## Crystals that contain sulfur: computed volume per atom and density

Below you will find volume per atom and density of 14 crystals that contain sulfur. The numbers come from PBE calculations run in VASP 6.6.1. Unlike the other columns, mean atomic mass follows from the chemical formula alone.

| crystal | structure | volume per atom (Å³) | mean atomic mass (u) | density (g/cm³) |
|---|---|---|---|---|
| Au3SbS3 | Amm2 | 23.13 | 116 | 8.30 |
| CsWS3 | cubic perovskite | 22.62 | 83 | 6.06 |
| Sn3PbS4 | P1 | 25.92 | 86 | 5.54 |
| Ge3Te2S | P-4m2 | 25.84 | 84 | 5.41 |
| NbInS4 | P6/mmm | 18.15 | 56 | 5.12 |
| BaS | rock salt | 33.65 | 85 | 4.18 |
| Mg2ZnTeS2 | Cmmm | 22.36 | 51 | 3.78 |
| ScGaS | P4/mmm | 23.83 | 49 | 3.41 |
| Mg3ZnS4 | C2/m | 17.61 | 33 | 3.14 |
| S3N2O | P6/mmm | 12.70 | 23 | 3.06 |
| SiS3 | I4/mmm | 19.28 | 31 | 2.68 |
| MgBe2SO2 | P4mm | 11.80 | 18 | 2.50 |
| BeS5 | P6/mmm | 18.90 | 28 | 2.48 |
| LiS3 | P6/mmm | 20.93 | 26 | 2.04 |

Sorting by volume per atom mostly sorts by mean atomic mass as well: crystals with a larger volume per atom generally show a higher mean atomic mass. LiS3 and NbInS4 are a case where it does not hold. LiS3 has 20.93 Å³ for volume per atom and NbInS4 has 18.15 Å³, yet the mean atomic mass of LiS3 is lower, at 26 u against 56 u.

Averaged over the 3 crystals that contain magnesium, the volume per atom is 17.26 Å³. The others average 22.27 Å³. The largest volume per atom in the table belongs to BaS, at 33.65 Å³, and the smallest to MgBe2SO2, at 11.80 Å³. Keep in mind that PBE tends to overestimate volumes a little, which makes densities a little too low.